The table below lists 17 crystals of three elements. For each crystal it gives the volume per atom and formation energy. All values were calculated with LDA in CP2K 2026.2.

```
crystal   structure  volume per atom (Å³)  formation energy (eV/atom)
Y2Al5N7        R-3m                 9.731                     -1.5754
ZnNi2Cu     Heusler                10.807                     -0.1393
Ti3AlC2    P6_3/mmc                12.086                     -0.8642
Si4GeC3      P6_3mc                12.496                      0.0691
B4BiP3         Amm2                13.198                      0.0197
ScNi2Sb     Heusler                14.198                     -0.5652
InB5As6        Amm2                19.051                      0.6220
ZrVSe4           Pc                20.779                     -0.8772
Cd5TeS4        I4/m                20.954                     -0.4941
GeSnS2           Cm                21.015                     -0.4028
Si3GeSn         R3m                22.414                      0.1019
CdHgS2        P-4m2                24.577                     -0.4695
GePb2Se3      P-3m1                24.947                     -0.3990
CuBiSe2         R3m                25.409                     -0.0403
Cd2SeS           Cm                25.942                     -0.5931
In8Se7S          Pm                27.814                     -0.5103
Na2CaSe2       Ibam                28.499                     -1.2879
```

Which crystal has the largest volume per atom? The answer is Na2CaSe2, with 28.499 Å³. The smallest volume per atom is found for Y2Al5N7, with 9.731 Å³. The formation energy does not rise or fall in any clear way with the volume per atom. For these crystals, the two seem unrelated.